**Crystals that contain magnesium, with calculated Young's modulus, bulk modulus and maximum zone-centre phonon frequency without LO shift**

For 16 crystals that contain magnesium, the Young's modulus, bulk modulus and maximum zone-centre phonon frequency without LO shift were calculated with PET-OMat-S in UPET and collected in the table below. Mean atomic masses were taken from the composition given by each formula and were not part of the calculated results.

| crystal | structure | Young's modulus (GPa) | bulk modulus (GPa) | mean atomic mass (u) | max. phonon at Γ, no LO shift (cm⁻¹) |
|---|---|---|---|---|---|
| Mg4CdO5 | Cm | 113 | 107.68 | 29 | 570.2 |
| MgCu3O4 | Pm | 61 | 89.49 | 35 | 550.8 |
| MgScAg2 | Heusler | 63 | 72.84 | 71 | 225.6 |
| CaMgAl8Co2 | Cmmm | 94 | 64.55 | 33 | 463.2 |
| MgAg | CsCl type | 74 | 62.21 | 66 | 194.3 |
| Mg2ZnCdS4 | Pm | 57 | 56.65 | 44 | 343.3 |
| Mg3Te2Se | P-3m1 | 81 | 50.29 | 68 | 281.4 |
| RbMg4ScAs4 | P2/m | 76 | 47.12 | 53 | 305.9 |
| Mg2ZnCdSe4 | P3m1 | 46 | 46.58 | 68 | 307.0 |
| Mg2Hg3Pt3 | Pm | 44 | 44.72 | 154 | 297.9 |
| MgMn2Se3 | Cmcm | 64 | 44.38 | 62 | 319.9 |
| Ca2MgCdPd | Imm2 | 38 | 40.32 | 65 | 242.8 |
| MgCuTe2 | P3m1 | 19 | 39.92 | 86 | 249.0 |
| MgCd2Te2S | Imm2 | 39 | 39.73 | 89 | 284.8 |
| Ba4MgZnAs4 | I222 | 46 | 35.87 | 94 | 262.8 |
| CsYMg8 | C2/m | 28 | 19.32 | 42 | 254.9 |

The crystals with the higher Young's modulus generally also had the higher bulk modulus. Not every crystal followed this tendency. Mg3Te2Se, with a Young's modulus of 81 GPa, had a higher Young's modulus than MgCu3O4 (61 GPa), yet its bulk modulus of 50.29 GPa was lower than the 89.49 GPa of MgCu3O4. No crystal in the table exceeded Mg4CdO5 in Young's modulus, which came to 113 GPa, and none fell below MgCuTe2, at 19 GPa.